### Computed formation energies for a set of crystals that contain selenium

For 10 crystals that contain selenium, the formation energies are given in the following table. The values were obtained from calculations with rev-vdW-DF2 in Quantum ESPRESSO. No calculation is needed for the mean atomic mass, since it follows from the formula of each crystal.

| crystal | structure | mean atomic mass (u) | formation energy (eV/atom) |
|---|---|---|---|
| Ti3Te2Se2S2 | C2/m | 68.98 | -1.1087 |
| Zr2Se3S | Cm | 75.24 | -1.4549 |
| ZrTiSe4 | P-3m1 | 75.83 | -1.2694 |
| InGe2SbSe5 | R3m | 86.30 | -0.3134 |
| MoSnSe4 | P2/m | 88.42 | -0.3267 |
| Ge2Pb2Se3S3 | C2/m | 89.28 | -0.2479 |
| TaWMo2Se8 | P-6m2 | 99.04 | -0.6987 |
| Zr2W2TeSe7 | P3m1 | 102.54 | -0.7852 |
| Sn2Te3Se | P-6m2 | 116.53 | -0.0672 |
| W3SnTe2Se6 | P-6m2 | 116.60 | -0.2302 |

A higher mean atomic mass mostly goes with a higher formation energy in this table, but not in every case. The trend does not hold everywhere. Compared with InGe2SbSe5, Zr2W2TeSe7 has a higher mean atomic mass (102.54 u against 86.30 u), but its formation energy is lower (-0.7852 eV/atom against -0.3134 eV/atom). If only the 3 crystals that contain zirconium are considered, a mean formation energy of -1.1698 eV/atom is obtained, compared with -0.4275 eV/atom for the remaining crystals. Of all crystals in the table, Sn2Te3Se has the highest formation energy, -0.0672 eV/atom, while Zr2Se3S has the lowest formation energy, -1.4549 eV/atom.